## Formation energies for a set of crystals of space group Cm that contain arsenic

The table below lists the formation energies of 10 crystals of space group Cm that contain arsenic, calculated with PBE in VASP. The mean atomic mass is not a product of the calculations. It is fixed by the chemical formula.

```
crystal,mean atomic mass (u),formation energy (eV/atom)
Bi2SbAs3,127.41,0.051
BiSb5As6,105.61,0.036
Ga2In3As3N2,73.67,-0.043
AlGa2In2Sb3As2,91.12,-0.195
AlIn2SbAs2,88.04,-0.239
Al2Ga3InAs4N2,58.80,-0.277
AlIn4As5,86.09,-0.282
AlGaIn4As3P3,72.81,-0.285
Ga5AsP3N,53.05,-0.305
Al2GaAsP2,43.43,-0.506
```

Bi2SbAs3 shows the highest formation energy, 0.051 eV/atom, whereas Al2GaAsP2 shows the lowest, -0.506 eV/atom. On the whole, the formation energy is higher where the mean atomic mass is higher, though the tendency is not strict.

The tendency does not hold for AlIn2SbAs2 and Ga2In3As3N2. Although the mean atomic mass of AlIn2SbAs2 is higher (88.04 u, compared with 73.67 u), its formation energy of -0.239 eV/atom is lower than the -0.043 eV/atom of Ga2In3As3N2. The 6 crystals that contain aluminium have a mean formation energy of -0.297 eV/atom, the remaining ones a mean of -0.065 eV/atom. Ga2In3As3N2 and AlGaIn4As3P3 have nearly the same mean atomic mass (73.67 u and 72.81 u) but clearly different values of the formation energy (-0.043 eV/atom and -0.285 eV/atom).